### Table of formation energy, density and mean nearest-neighbour distance for crystals of space group F222

Calculations with PBEsol, carried out in GPAW, yielded the formation energy, density and mean nearest-neighbour distance of the 7 crystals of space group F222 shown in the table.

```
crystal       formation energy (eV/atom)  density (g/cm³)  mean nearest-neighbour distance (Å)
Cs4NaTa2AgS8                     -1.1524            4.057                               2.6389
ZrVSi4                           -0.5385            4.881                               2.5532
TiWSi4                           -0.5276            7.012                               2.5059
TiNbGe4                          -0.4861            7.610                               2.6218
TiVSi2Ge2                        -0.4679            5.927                               2.5392
TiTaGe4                          -0.4208            9.161                               2.6206
TiVGe4                           -0.3876            7.236                               2.5820
```

Among the crystals listed, TiTaGe4 has the highest density, at 9.161 g/cm³, and Cs4NaTa2AgS8 the lowest, at 4.057 g/cm³. In most cases, the density is higher where the formation energy is higher.

One departure is seen for TiVSi2Ge2, whose formation energy of -0.4679 eV/atom is higher than the -0.5276 eV/atom of TiWSi4, while its density of 5.927 g/cm³ is lower than the 7.012 g/cm³ of TiWSi4. A mean density of 7.483 g/cm³ is found for the 4 crystals that contain germanium. The others average 5.317 g/cm³.